Calculations with PET-MAD-S 1.6 in UPET provide the Young's modulus, minimum optical phonon frequency and formation energy of 11 crystals of three elements, which are set out in the table below.

| crystal | Young's modulus (GPa) | min. optical phonon at Γ (cm⁻¹) | formation energy (eV/atom) |
|---|---|---|---|
| YAlN2 (P4/mmm) | 330.44 | −326 | −1.242 |
| Cu4AuSn (F-43m) | 98.87 | 34 | 0.039 |
| Rb3BrCl2 (P-6m2) | 8.13 | 39 | −2.159 |
| Al2Ga5N7 (R-3m) | 401.35 | 80 | −0.564 |
| KBeN (Cmce) | 115.72 | 84 | −0.669 |
| Ta2VC3 (Immm) | 394.25 | 95 | −0.682 |
| LaNbSi2 (Pmn2_1) | 162.11 | 97 | −0.618 |
| Mg2AlPd (F-43m) | 88.68 | 121 | −0.409 |
| ZrTi3Si4 (P2_1/m) | 226.17 | 128 | −0.824 |
| NbVC2 (P4/mmm) | 381.91 | 130 | −0.575 |
| TaNb7N8 (Fmm2) | 481.86 | 171 | −1.369 |

No clear relation between the Young's modulus and the formation energy emerges from these results. The highest formation energy in the table is found for Cu4AuSn, namely 0.039 eV/atom, and the lowest for Rb3BrCl2, namely −2.159 eV/atom.

In the table of phonon frequencies, a negative entry denotes an imaginary frequency, which shows that the structure is not stable in the form considered here.